# Table of work function and density of states near the Fermi level for films with (001) faces

The table lists the work function and density of states near the Fermi level of 13 films with (001) faces, calculated with optB86b-vdW in VASP 6.6.1. Before these calculations, the structures had been relaxed using PBEsol.

```
crystal         crystal structure                     film  work function (eV)  DOS within 0.2 eV of the Fermi level (states/eV per atom)
Zr2HfN3(001)                 Immm                    4.8 Å                3.43                                                        0.6
Ti2N(001)                I4_1/amd                    4.4 Å                3.47                                                        0.6
Zr2Ag(001)                      –  12 Å, Zr at the surface                3.94                                                        1.4
Zr2Cu(001)                      –  11 Å, Zr at the surface                4.16                                                        1.6
LuBi(001)               rock salt                   12.3 Å                4.21                                                        0.2
PtBi2(001)                   Pa-3                   13.4 Å                4.25                                                        0.4
MoSi(001)                   P2_13                    7.3 Å                4.36                                                        0.8
InCu2Ag(001)                    –   9 Å, In at the surface                4.36                                                        0.3
Ag4Au3Sn8(001)                  –  10 Å, Ag at the surface                4.41                                                        0.5
Ta3Si2Ge4(001)                 C2                   13.4 Å                4.47                                                        0.6
Al4NiCu(001)                    –  13 Å, Ni at the surface                4.50                                                        0.4
Ru2Si(001)                   Pnma                    3.7 Å                4.67                                                        0.9
Fe2MoB4(001)                 Immm                    6.3 Å                4.80                                                        0.6
```

No consistent trend connects the work function with the density of states near the Fermi level in this table. A close match in work function between Zr2Cu(001) (4.16 eV) and LuBi(001) (4.21 eV) does not extend to the density of states near the Fermi level, which is 1.6 states/eV per atom and 0.2 states/eV per atom respectively. Of the entries, 3 contain zirconium. Their density of states near the Fermi level averages 1.2 states/eV per atom, against 0.5 states/eV per atom for the others.